### The minimum optical phonon frequency, formation energy, maximum zone-centre phonon frequency without LO shift and volume per atom of crystals that contain calcium

The table below lists the minimum optical phonon frequency, formation energy, maximum zone-centre phonon frequency without LO shift and volume per atom of 18 crystals that contain calcium, all calculated with MACE-MPA-0 in MACE.

```
crystal             min. optical phonon at Γ (cm⁻¹)  formation energy (eV/atom)  max. phonon at Γ, no LO shift (cm⁻¹)  volume per atom (Å³)
CaZrAl2O6 (Imm2)                               −163                     −3.2207                                   744                10.274
CaTiO3 (I4/mcm)                                −116                     −3.2763                                   816                11.521
SrCaScGeO6 (F-43m)                             −142                     −2.6869                                   742                12.571
Ca2TaRuO6 (P4/mmm)                             −104                     −2.5012                                   725                12.768
BaCaNb2O6 (Fm-3m)                              −152                     −2.8456                                   681                13.729
CaLa2SnO6 (P2_1/c)                               73                     −3.0268                                   588                14.620
Ca2MgZn2O5 (R3m)                                 32                     −2.2619                                   571                14.681
CaZr2PbO6 (R3m)                                −159                     −2.9359                                   771                15.093
CaZnO2 (R3m)                                     91                     −2.1730                                   481                15.210
Ca3GaN3 (P4/mmm)                                 90                     −0.7391                                   766                16.490
CaCoNiAs2 (I-4m2)                                57                     −0.6153                                   225                16.587
SrCaAl4Si4 (P2/m)                               109                     −0.3046                                   331                21.805
CaSiGe2S5 (Cm)                                 −320                     −0.6060                                   354                22.003
CaCu2GeSe2S2 (C2)                                52                     −0.6913                                   352                22.445
CaAuAs (P6_3/mmc)                                33                     −0.8692                                   182                22.721
Ca4Bi2O (I4/mmm)                                 59                     −1.5514                                   275                27.402
CaIn2Si2 (P4mm)                                  73                      0.1008                                   245                28.375
Ca2GaCuTe4 (I-42m)                               38                     −0.7657                                   191                36.368
```

In these crystals, a larger volume per atom generally goes along with a higher formation energy. A counterexample is provided by Ca4Bi2O, whose volume per atom of 27.402 Å³ is larger than the 16.587 Å³ of CaCoNiAs2, while its formation energy of −1.5514 eV/atom is lower than that of CaCoNiAs2, which is −0.6153 eV/atom. For the 10 crystals that contain oxygen, the formation energy averages −2.6480 eV/atom. The remaining entries average −0.5613 eV/atom.

In the table of phonon frequencies, a negative value stands for an imaginary frequency. Such a mode indicates that the structure is not stable in this form.